# Table of distance to the site's neighbours, change in volume per atom and substitution energy for silicon-doped crystals that contain phosphorus

This table holds calculated distance to the site's neighbours, change in volume per atom and substitution energy for 6 silicon-doped crystals that contain phosphorus. I ran the calculations in UPET 0.3.1 at the PET-OMat-S level.

| crystal | crystal structure | defect | mean distance to neighbours (Å) | change in volume (%) | substitution energy (eV) |
|---|---|---|---|---|---|
| CdGeAsP | R3m | Si-doped, cell of 28 atoms | 2.5190 | -1.16 | 1.0 |
| Al3Ga2InP6 | Cm | Si-doped, cell of 36 atoms | 2.2926 | -0.75 | 0.6 |
| Al2SbP | P-4m2 | Si-doped, cell of 32 atoms | 2.4724 | -0.67 | 1.1 |
| Al4In2As5P | P3m1 | Si-doped, cell of 36 atoms | 2.6850 | -0.08 | 1.0 |
| Al2Ga5As6P | R3m | Si-doped, cell of 42 atoms | 2.4254 | -0.07 | 1.3 |
| NbP | Imm2 | Si-doped, +0.75% biaxial strain in the (100) plane, cell of 36 atoms | 2.5795 | 0.20 | 1.6 |

The change in volume per atom ranges from -1.16 % for Si-doped CdGeAsP to 0.20 % for Si-doped NbP. As a rule, the change in volume per atom and the substitution energy rise together in this table, though not in every case. I note Si-doped Al3Ga2InP6 and Si-doped CdGeAsP as one departure from the rule. The change in volume per atom of Si-doped Al3Ga2InP6 (-0.75 %) is larger than that of Si-doped CdGeAsP (-1.16 %), and still its substitution energy, 0.6 eV, is lower than 1.0 eV.

All defects are treated as neutral. Their energies refer to exchange of atoms with the pure elements.